**Minimum direct gap and effective electron mass of crystals of four elements: calculated values**

We calculated the minimum direct gap and effective electron mass of 9 crystals of four elements with PBEsol, running CP2K, and the values are set out in the table below. The mean atomic mass listed in the table followed from the formula alone, not from the calculations.

| crystal | minimum direct gap (eV) | electron mass (mₑ) | mean atomic mass (u) |
|---|---|---|---|
| CsRbMg2F6 (P4/mmm) | 6.8 | 0.44 | 38 |
| Al2BAs2P (P3m1) | 0.5 | 0.13 | 41 |
| Ba2ZrTiO6 (Amm2) | 3.0 | 0.66 | 51 |
| ZrHf2TiO8 (Pm) | 3.1 | 3.06 | 52 |
| Ba2NbGaO6 (P4/mmm) | 1.0 | 0.40 | 53 |
| Hf2SiPbO8 (I-4m2) | 2.0 | 0.61 | 60 |
| Ce2CdHgO6 (R32) | 2.2 | 1.16 | 69 |
| KHf2BiO6 (P4/mmm) | 2.7 | 0.43 | 70 |
| BaSnPCl (R3m) | 1.2 | 0.34 | 81 |

The effective electron mass ranged from 0.13 mₑ for Al2BAs2P to 3.06 mₑ for ZrHf2TiO8. Where the effective electron mass was larger, the minimum direct gap was mostly larger too. One exception was Ce2CdHgO6: its effective electron mass was larger than that of CsRbMg2F6 (1.16 mₑ against 0.44 mₑ), yet its minimum direct gap, 2.2 eV, was smaller than the 6.8 eV of CsRbMg2F6. Similarly, Hf2SiPbO8 showed a larger effective electron mass than KHf2BiO6 (0.61 mₑ and 0.43 mₑ, respectively) and nevertheless a minimum direct gap that was smaller (2.0 eV and 2.7 eV). Averaged over the 3 crystals that contain hafnium, the effective electron mass came to 1.37 mₑ, against 0.52 mₑ for the remaining crystals.

It should be kept in mind that some of these crystals existed only on paper, and calculations of this kind did not establish whether each could be made.